## Table of surface energy and minimum direct gap for films with (11-20) faces

We calculated the surface energy and minimum direct gap of 12 films with (11-20) faces with PBE in Quantum ESPRESSO 7.5. The results are collected in the table below.

\begin{tabular}{lrrrr}
\hline
crystal & crystal structure & film & surface energy (J/m²) & minimum direct gap (eV) \\
\hline
GaAl3N4(11-20) & P3m1 & 7.9 Å & 2.052 & 2.328 \\
Ca2NCl(11-20) & P-3m1 & 5.4 Å & 0.883 & 0.493 \\
La2AgIrSb2(11-20) & R3m & 9.5 Å & 0.748 & 0.334 \\
GaInAsP(11-20) & R3m & 10.3 Å & 0.492 & 0.936 \\
Al4GaSb2As3(11-20) & R3m & 4.2 Å & 0.460 & 1.718 \\
Al4GaSb5(11-20) & R3m & 4.4 Å & 0.428 & 1.476 \\
AlGa2InAs4(11-20) & R3m & 4.1 Å & 0.419 & 1.780 \\
BeTe(11-20) & wurtzite & 4.0 Å & 0.297 & 2.901 \\
Ga2BiAs(11-20) & P3m1 & 6.5 Å & 0.289 & 0.704 \\
K3BrCl2(11-20) & P-6m2 & 6.7 Å & 0.227 & 3.953 \\
GeSnTeSe(11-20) & R3m & 8.5 Å & 0.203 & 0.852 \\
GeSn4Te4Se(11-20) & R3m & 8.8 Å & 0.193 & 0.728 \\
\hline
\end{tabular}

The minimum direct gap does not follow the surface energy in any clear way for these crystals. Of all crystals in the table, GaAl3N4(11-20) has the highest surface energy and GeSn4Te4Se(11-20) the lowest.